Screening of crystals of space group I-42d: band gaps

The table below lists the band gaps of 7 crystals of space group I-42d, calculated with DD-r2SCANH in the unnamed code. The geometries were taken from an earlier relaxation with r2SCAN. The mean atomic mass is determined by the formula of each crystal and is therefore independent of the calculations.

| crystal | mean atomic mass (u) | band gap (eV) |
|---|---|---|
| MgSiP2 | 28.6 | 2.2 |
| HfGe2N4 | 54.3 | 4.1 |
| AgGaS2 | 60.4 | 2.6 |
| GeSe2 | 76.9 | 2.9 |
| ZrSe2 | 83.1 | 2.8 |
| SnSe2 | 92.2 | 2.5 |
| HfSe2 | 112.1 | 3.2 |

HfGe2N4 shows the largest band gap in the set, 4.1 eV, while the smallest band gap, 2.2 eV, is found for MgSiP2. No consistent tendency in the band gap can be read from the mean atomic mass for this set of crystals.